### Crystals of space group R3m that contain sulfur: calculated lattice parameter a, band gap and density

For 9 crystals of space group R3m that contain sulfur, the lattice parameter a, band gap and density were calculated with PBE+D3, using CP2K. The results are given in the following table.

```
crystal     a (Å)  band gap (eV)  density (g/cm³)
Al2SeS      3.660           1.29              2.9
GaInS2      3.752           0.83              4.3
BiSb3S6     3.958           0.30              5.1
Zn5Hg2TeS6  3.973           0.00              5.5
In2SeS      3.990           0.45              5.0
Zn3Cd5SeS7  4.042           1.13              4.7
Zn2TeS      4.085           0.29              5.0
Cd5Hg3SeS7  4.190           0.00              5.9
Sb2Te2S     4.222           0.41              5.9
```

- The lattice parameter a ranged from 3.660 Å for Al2SeS to 4.222 Å for Sb2Te2S.
- In most cases, a higher density was accompanied by a larger lattice parameter a.
- This did not hold for BiSb3S6 and Zn3Cd5SeS7. The density of BiSb3S6, 5.1 g/cm³, exceeded that of Zn3Cd5SeS7, 4.7 g/cm³, but the lattice parameter a of BiSb3S6 was smaller, at 3.958 Å against 4.042 Å.
- Separating the 3 crystals that contain tellurium from the others gave a mean lattice parameter a of 4.093 Å for the former and 3.932 Å for the latter.